The following table contains calculated values: the elastic constant C11, Young's modulus and bulk modulus of 15 crystals of three elements, obtained with PBE+D3(BJ) in SIESTA.

```json
[
  {"crystal": "ZnSiN2 (R-3m)", "C11 (GPa)": 563.13, "Young's modulus (GPa)": 374.57, "bulk modulus (GPa)": 257},
  {"crystal": "MgSiN2 (P3m1)", "C11 (GPa)": 294.71, "Young's modulus (GPa)": 213.79, "bulk modulus (GPa)": 155},
  {"crystal": "MgSnN2 (R3m)", "C11 (GPa)": 212.66, "Young's modulus (GPa)": 135.16, "bulk modulus (GPa)": 114},
  {"crystal": "Zn3CdO4 (P-43m)", "C11 (GPa)": 173.70, "Young's modulus (GPa)": 84.89, "bulk modulus (GPa)": 155},
  {"crystal": "InCuO2 (R-3m)", "C11 (GPa)": 161.65, "Young's modulus (GPa)": 83.72, "bulk modulus (GPa)": 121},
  {"crystal": "Al2AsP (R3m)", "C11 (GPa)": 144.75, "Young's modulus (GPa)": 109.59, "bulk modulus (GPa)": 78},
  {"crystal": "CaZn3O4 (P-43m)", "C11 (GPa)": 120.58, "Young's modulus (GPa)": 53.41, "bulk modulus (GPa)": 106},
  {"crystal": "Li2SnF6 (P-31m)", "C11 (GPa)": 103.33, "Young's modulus (GPa)": 96.82, "bulk modulus (GPa)": 63},
  {"crystal": "CdZnS2 (P3m1)", "C11 (GPa)": 96.97, "Young's modulus (GPa)": 62.74, "bulk modulus (GPa)": 69},
  {"crystal": "ZnCdSe2 (P3m1)", "C11 (GPa)": 77.89, "Young's modulus (GPa)": 46.51, "bulk modulus (GPa)": 58},
  {"crystal": "Cs2CdF4 (I4/mmm)", "C11 (GPa)": 74.16, "Young's modulus (GPa)": 38.03, "bulk modulus (GPa)": 39},
  {"crystal": "Mg2AsCl (R3m)", "C11 (GPa)": 65.12, "Young's modulus (GPa)": 23.30, "bulk modulus (GPa)": 27},
  {"crystal": "BaLiP (P-62m)", "C11 (GPa)": 50.22, "Young's modulus (GPa)": 47.80, "bulk modulus (GPa)": 40},
  {"crystal": "RbLaCl4 (R-3m)", "C11 (GPa)": 42.35, "Young's modulus (GPa)": 26.88, "bulk modulus (GPa)": 26},
  {"crystal": "BiSbI6 (R3)", "C11 (GPa)": 28.26, "Young's modulus (GPa)": 20.19, "bulk modulus (GPa)": 14}
]
```

In general, a higher Young's modulus goes together with a higher elastic constant C11. Al2AsP and Zn3CdO4 form an exception: with Young's modulus values of 109.59 GPa and 84.89 GPa, the elastic constant C11 of Al2AsP (144.75 GPa) is lower than that of Zn3CdO4 (173.70 GPa). The highest Young's modulus is found for ZnSiN2 and the lowest for BiSbI6. A mean Young's modulus of 241.17 GPa is found for the 3 crystals that contain nitrogen, compared with 57.82 GPa for the rest.